This table collects calculated Poisson's ratio and basal-plane phonon-limited resistivity at 300 K for 6 crystals of two elements, obtained with r2SCAN in the unnamed code.

| crystal | Poisson's ratio | basal-plane phonon-limited resistivity at 300 K (μΩ cm) |
|---|---|---|
| VSi2 (P6_422) | 0.165 | 68.6 |
| WGe2 (I4/mmm) | 0.179 | 33.1 |
| TaAs2 (I4/mmm) | 0.261 | 16.9 |
| NbSi2 (I4/mmm) | 0.188 | 11.0 |
| TaN (P-62m) | 0.248 | 11.0 |
| RhRu3 (P-6m2) | 0.267 | 7.9 |

The Poisson's ratio and the basal-plane phonon-limited resistivity at 300 K tend to move in opposite directions: a higher Poisson's ratio usually goes with a lower basal-plane phonon-limited resistivity at 300 K. TaAs2 goes against this tendency: its Poisson's ratio is higher than that of NbSi2 (0.261 against 0.188), yet its basal-plane phonon-limited resistivity at 300 K is higher (16.9 μΩ cm against 11.0 μΩ cm).